# Density, lattice thermal conductivity at 300 K and lattice parameter c across crystals of space group I4_1/a

Below, 6 crystals of space group I4_1/a are compared by their density, lattice thermal conductivity at 300 K and lattice parameter c. Every entry is a calculated result, obtained with PET-OMAD-S in UPET.

| crystal | density (g/cm³) | lattice thermal conductivity at 300 K (W/(m K)) | c (Å) |
|---|---|---|---|
| YVO4 | 4.864 | 6.6 | 11.13 |
| BaWO4 | 6.446 | 2.0 | 12.57 |
| SrWO4 | 6.438 | 2.3 | 11.83 |
| LuVO4 | 7.092 | 1.8 | 10.96 |
| ScVO4 | 4.307 | 4.9 | 10.55 |
| CaWO4 | 6.223 | 2.1 | 11.26 |

The lattice thermal conductivity at 300 K ranges from 1.8 W/(m K) for LuVO4 to 6.6 W/(m K) for YVO4. In general, the density falls as the lattice thermal conductivity at 300 K rises, though not in every case.

YVO4 and ScVO4 run against this tendency. YVO4 has the higher lattice thermal conductivity at 300 K (6.6 W/(m K) against 4.9 W/(m K)), yet its density is higher (4.864 g/cm³ against 4.307 g/cm³). The series CaWO4 2.1 W/(m K), SrWO4 2.3 W/(m K), BaWO4 2.0 W/(m K) shows no steady trend in the lattice thermal conductivity at 300 K as one element moves down its group. The 3 crystals that contain vanadium have a mean lattice thermal conductivity at 300 K of 4.4 W/(m K). For the others, the mean is 2.1 W/(m K).